The table lists the work function, density of states near the Fermi level and net spin moment per atom of 8 films that contain cobalt, calculated with PBE in GPAW 26.7.0.

```
crystal        crystal structure                     film  work function (eV)  DOS within 0.2 eV of the Fermi level (states/eV per atom)  net moment per atom (μB)
FeCoNi(100)                 I4mm                    3.7 Å                4.32                                                      1.153                      1.85
Fe2CoNi2(001)                  –  13 Å, Co at the surface                4.28                                                      1.018                      1.70
Co3Ag(100)                I4/mmm                    3.7 Å                4.47                                                      1.086                      1.30
Co2Ir(0001)                    –  12 Å, Ir at the surface                5.39                                                      1.001                      1.20
CoIr(11-20)                 R-3m                    5.3 Å                4.84                                                      1.533                      1.06
FeCoB2(010)               Pmc2_1                    7.9 Å                4.58                                                      0.737                      0.51
Al2Co(10-10)               P-3m1                    9.5 Å                4.19                                                      0.718                      0.44
AlCo2B(110)                    –    8 Å, B at the surface                4.69                                                      0.674                      0.36
```

A higher density of states near the Fermi level mostly goes with a larger net spin moment per atom. One exception is CoIr(11-20). It has a higher density of states near the Fermi level than Fe2CoNi2(001), 1.533 states/eV per atom against 1.018 states/eV per atom, but a smaller net spin moment per atom, 1.06 μB against 1.70 μB. The net spin moment per atom ranges from 0.36 μB for AlCo2B(110) to 1.85 μB for FeCoNi(100). Averaged over the 3 crystals that contain iron, the net spin moment per atom is 1.35 μB, against 0.87 μB for the rest.